# Calculated values for crystals that contain aluminium, density of states near the Fermi level, Fermi velocity and density

The following table gives calculated density of states near the Fermi level, Fermi velocity and density for 11 crystals that contain aluminium. The calculations used vdW-DF-cx and were carried out in SIESTA 5.4.2. Do not count the mean atomic mass among the computed results. It is fixed by the formula. Calculations of this kind do not tell us whether all of these crystals can be made, and some of them exist only on paper.

\begin{tabular}{lrrrrr}
\hline
crystal & structure & DOS within 0.2 eV of the Fermi level (states/eV per atom) & mean Fermi velocity (×10⁵ m/s) & density (g/cm³) & mean atomic mass (u) \\
\hline
ScAl3 & Cu3Au type & 0.32 & 7.43 & 3.034 & 31.5 \\
YAl3 & Cu3Au type & 0.32 & 7.64 & 3.689 & 42.5 \\
AlCuBrN & R3m & 0.39 & 3.22 & 4.601 & 46.1 \\
VAl & Cmmm & 0.62 & 3.73 & 4.605 & 39.0 \\
AlCu & P4/mmm & 0.32 & 9.43 & 5.630 & 45.3 \\
AlAuNCl & R3m & 0.53 & 2.23 & 5.904 & 68.4 \\
AlAuPCl & R3m & 0.25 & 4.68 & 6.203 & 72.6 \\
TaAl3 & I4/mmm & 0.16 & 3.42 & 6.882 & 65.5 \\
AlRu & NiAs type & 0.57 & 5.64 & 7.633 & 64.0 \\
Al2RhRu & P4/mmm & 0.40 & 5.82 & 8.010 & 64.5 \\
AlIr & CsCl type & 0.33 & 4.01 & 13.415 & 109.6 \\
\hline
\end{tabular}

Of the crystals listed, AlIr has the highest density (13.415 g/cm³) and ScAl3 has the lowest density (3.034 g/cm³). Sorting by density and by mean atomic mass gives broadly similar orders, since crystals with a higher density tend to have a higher mean atomic mass. AlRu and AlAuNCl go against this tendency. The density of AlRu (7.633 g/cm³) is higher than that of AlAuNCl (5.904 g/cm³), yet its mean atomic mass (64.0 u) is lower than the mean atomic mass of AlAuNCl (68.4 u). Although the atoms of AlAuNCl are heavier than those of AlRu, AlAuNCl has the lower density. Its volume per atom is 19.2 Å³, compared with 13.9 Å³ for AlRu, and since density is mean atomic mass over volume per atom, this difference in volume decides the comparison.